Sodium vacancies: maximum gap near the Fermi level and defect formation energy

This table covers 7 sodium vacancies. For each crystal it gives the maximum gap near the Fermi level and defect formation energy. The values come from calculations with PBEsol, run in SIESTA.

```
crystal     crystal structure                                                               defect  max. gap near the Fermi level (eV)  defect formation energy (eV)
NaI                 rock salt                                         Na vacancy, cell of 31 atoms                                 3.9                         3.810
Na3SbO3                 I-43m                                         Na vacancy, cell of 27 atoms                                 2.6                         3.481
Na2MnCl4                 Pbam                                         Na vacancy, cell of 27 atoms                                 1.5                         3.303
Na3SbSe4                I-43m                                         Na vacancy, cell of 31 atoms                                 0.9                         2.658
Na6AsPSe8                 P-4                           Na vacancy (site 3 of 4), cell of 31 atoms                                 0.7                         2.596
Na2MgZnAs2              P-4m2  Na vacancy, −2% biaxial strain in the (001) plane, cell of 23 atoms                                 0.7                         1.706
NaCoO2                   R-3m                                         Na vacancy, cell of 27 atoms                                 0.7                         1.621
```

The Na vacancy in NaI has the highest defect formation energy in the table, at 3.810 eV. The Na vacancy in NaCoO2 has the lowest, at 1.621 eV. As a rule, a larger maximum gap near the Fermi level goes with a higher defect formation energy in this table. Every defect is neutral. The pure elements serve as the source and sink of the exchanged atoms.